## A table of crystals of three elements with their minimum direct gaps

We start from a table of 9 crystals of three elements. The columns give the minimum direct gaps, which were obtained from HSE06 calculations run in Quantum ESPRESSO 7.5. A relaxation with r2SCAN provided the crystal structures for these calculations. One column is different: the mean atomic mass is simply taken from the formula of each crystal.

```
crystal   structure  minimum direct gap (eV)  mean atomic mass (u)
MgZn2O3        P3m1                      2.8                  33.8
Hf3Si3N8         R3                      3.7                  52.3
Sc3AlN4        P2/m                      1.3                  27.2
MgHfO3          R3c                      6.9                  50.2
La3SiI5         P-1                      0.9                 119.9
BaCu2O2    I4_1/amd                      2.7                  59.3
YAgO2          R-3m                      4.4                  57.2
HfSiO4        F-43m                      6.3                  45.1
LaAlO3         R-3c                      5.4                  42.8
```

Reading down the minimum direct gap column, MgHfO3 has the largest value at 6.9 eV, and La3SiI5 has the smallest at 0.9 eV. If we sort the crystals by mean atomic mass, the minimum direct gap values come out in no recognisable order.